The Poisson's ratio, lattice parameter a and bulk modulus shown for the following 11 crystals of space group P2/m that contain copper were obtained by calculation, with SevenNet-l3i5 as the method and SevenNet as the code.

| crystal | Poisson's ratio | a (Å) | bulk modulus (GPa) |
|---|---|---|---|
| Co2NiCu | 0.328 | 4.328 | 199.54 |
| Co4NiCu2Pt | 0.344 | 4.357 | 205.08 |
| Co2CuPt | 0.364 | 4.375 | 216.18 |
| Co3Ni4Cu | 0.314 | 4.995 | 209.41 |
| Co3Ni2Cu3 | 0.332 | 5.026 | 192.59 |
| Co3Cu5 | 0.366 | 5.060 | 199.94 |
| AlGaCu2O4 | 0.326 | 5.104 | 158.12 |
| Mg4GaCuO6 | 0.273 | 5.242 | 136.48 |
| CoCuAu2Sn4 | 0.385 | 5.367 | 82.08 |
| AlInCu2O4 | 0.343 | 5.475 | 150.02 |
| CuAgAu2Sn4 | 0.390 | 5.546 | 67.37 |

On the whole, the bulk modulus and the lattice parameter a move in opposite directions: a higher bulk modulus mostly goes with a smaller lattice parameter a. Compare Co3Ni4Cu with Co2NiCu: the bulk modulus is 209.41 GPa for Co3Ni4Cu and 199.54 GPa for Co2NiCu, so Co3Ni4Cu has the higher bulk modulus. Its lattice parameter a, however, is larger, 4.995 Å against 4.328 Å. Of all entries, Co2NiCu shows the smallest lattice parameter a, 4.328 Å, while CuAgAu2Sn4 shows the largest, 5.546 Å.